**Crystals with the half-Heusler structure: formation energy and density**

Using SevenNet-l3i5 in SevenNet, the formation energy and density were calculated for 15 crystals with the half-Heusler structure, and the results are tabulated below. Mean atomic masses are given for reference and follow from the formulae.

```
crystal  formation energy (eV/atom)  density (g/cm³)  mean atomic mass (u)
AlCoNi                       -0.102            5.987                  48.2
RbCuSe                       -0.049            4.368                  76.0
AlInAu                       -0.272            8.595                 112.9
BaMgGe                       -0.378            3.919                  78.1
MnCoTe                       -0.139            7.951                  80.5
NdPdBi                       -0.947            9.429                 153.2
PbHF                         -0.863            7.428                  75.7
PdPtSi                       -0.725           11.630                 109.9
NiPtSi                       -0.628           11.036                  94.0
TiVSi                         0.307            4.002                  42.3
NiRuSi                       -0.015            7.613                  62.6
NiMoSi                       -0.291            6.921                  60.9
CePdBi                       -0.851            9.321                 151.8
RuMoSi                       -0.293            7.747                  75.0
MnCoSe                       -0.105            7.184                  64.3
```

The formation energy and the mean atomic mass broadly run in opposite directions: crystals with a higher formation energy generally have a lower mean atomic mass. AlInAu and PbHF run against this: AlInAu has the higher formation energy (-0.272 eV/atom against -0.863 eV/atom), yet its mean atomic mass is higher, 112.9 u against 75.7 u.